This screening covered 9 crystals that contain aluminium. Their band gaps were computed with G0W0@PBE in VASP 6.6.1 and are collected in the table. Before these calculations, all structures were relaxed with a different method, PBE. Mean atomic masses were not computed in this study but derived from the formulas.

| crystal | structure | band gap (eV) | mean atomic mass (u) |
|---|---|---|---|
| Al3InSb2As2 | Cmm2 | 0.96 | 74 |
| Al4Sb3As | P-43m | 1.32 | 69 |
| Al2GaInSb2As2 | Fmm2 | 0.65 | 79 |
| ScAlBr5Cl | P1 | 4.17 | 63 |
| NaAlO2 | R-3m | 7.35 | 20 |
| YScAl2O6 | Imm2 | 6.13 | 28 |
| Sc3AlO6 | R3 | 6.65 | 26 |
| YSc2Al2InN6 | C2 | 2.65 | 36 |
| ScAlN2 | P-6m2 | 2.69 | 25 |

At the two ends of the band gap range stand NaAlO2, at the top with 7.35 eV, and Al2GaInSb2As2, at the bottom with 0.65 eV. Sorting the table by mean atomic mass shows the band gap mostly decreasing as the mean atomic mass increases. The trend has exceptions. YScAl2O6 has a higher mean atomic mass than ScAlN2 (28 u against 25 u), yet its band gap, 6.13 eV, is larger than that of ScAlN2, 2.69 eV. Mean band gap: 6.71 eV for the 3 crystals that contain oxygen, 2.07 eV for all others. Calculations of this kind do not show whether all of these crystals can be made, and some of them exist only on paper.